# Calculated linear thermal expansion coefficient at 300 K, bulk modulus and volume per atom for crystals of space group P-43m

We calculated the linear thermal expansion coefficient at 300 K, bulk modulus and volume per atom of 18 crystals of space group P-43m with PBEsol, using VASP, and the results are collected in the table.

| crystal | linear thermal expansion at 300 K (×10⁻⁶/K) | bulk modulus (GPa) | volume per atom (Å³) |
|---|---|---|---|
| Nb4FeRu3Sb4 | 6.1 | 185.09 | 18.615 |
| Ti4NiPt3Ge4 | 7.3 | 165.36 | 16.625 |
| Ga4AsN3 | 5.9 | 136.37 | 13.818 |
| Sc4NiPd3Sb4 | 9.6 | 112.05 | 20.190 |
| Lu3YNi4Sb4 | 10.3 | 105.11 | 19.928 |
| Y3ScNi4Bi4 | 11.4 | 92.00 | 21.229 |
| Al3InP4 | 3.3 | 81.58 | 21.567 |
| Mg4Cu4Sn3Sb | 15.6 | 73.37 | 19.391 |
| MgZn3S4 | 5.9 | 72.13 | 20.023 |
| Zn3BeSe4 | 7.4 | 68.41 | 20.938 |
| Al3InAs4 | 4.2 | 67.96 | 24.105 |
| Zn3CdSe4 | 6.7 | 60.90 | 23.823 |
| MgZn3Se4 | 6.4 | 60.52 | 23.311 |
| AlIn3As4 | 4.8 | 59.77 | 26.753 |
| In4SbP3 | 4.9 | 58.48 | 27.568 |
| GaIn3As4 | 5.6 | 58.41 | 26.815 |
| Li4Mg3ZnAs4 | 15.8 | 51.33 | 18.818 |
| Al3InSb4 | 4.3 | 50.98 | 30.544 |

Of all the crystals listed, Nb4FeRu3Sb4 has the highest bulk modulus (185.09 GPa) and Al3InSb4 the lowest (50.98 GPa). The volume per atom and the bulk modulus tend to run against each other. Where the volume per atom is larger, the bulk modulus is mostly lower. Al3InP4 does not fit this tendency: its volume per atom is larger than that of Li4Mg3ZnAs4 (21.567 Å³ against 18.818 Å³), yet its bulk modulus is higher (81.58 GPa against 51.33 GPa). Consider the series Al3InP4 81.58 GPa, Al3InAs4 67.96 GPa, Al3InSb4 50.98 GPa. Only one element changes, moving down its group, and each step brings a smaller value of the bulk modulus. The mean bulk modulus is 118.63 GPa for the 4 crystals that contain nickel and 77.52 GPa for all the others.

A calculation of this kind does not establish that each crystal can be made, and some of these are known only on paper.